We ran r2SCAN+D3(BJ) calculations in VASP for 7 crystals of space group P2/c. The table shows the resulting minimum direct gap and lattice parameter a. Note on the mass column: these values come from the formulas, not from the calculations.

| crystal | minimum direct gap (eV) | a (Å) | mean atomic mass (u) |
|---|---|---|---|
| ZrBr4 | 3.2 | 6.706 | 82 |
| HfCl4 | 4.4 | 6.286 | 64 |
| ZrI4 | 2.2 | 7.268 | 120 |
| SnCl4 | 2.9 | 6.306 | 52 |
| ZrCl4 | 4.0 | 6.311 | 47 |
| TiCl4 | 2.8 | 6.093 | 38 |
| Mg2SO4 | 1.4 | 5.866 | 21 |

A larger lattice parameter a mostly goes with a higher mean atomic mass here. ZrCl4 breaks the pattern when set beside HfCl4. Its lattice parameter a is larger (6.311 Å against 6.286 Å). Its mean atomic mass, however, is lower (47 u against 64 u). The lattice parameter a ranges from 5.866 Å for Mg2SO4 to 7.268 Å for ZrI4. 3 crystals in the table contain zirconium. Their mean lattice parameter a is 6.762 Å, compared with 6.138 Å for the remaining ones. One element moves down its group in ZrCl4 6.311 Å, ZrBr4 6.706 Å, ZrI4 7.268 Å. Each step raises the lattice parameter a.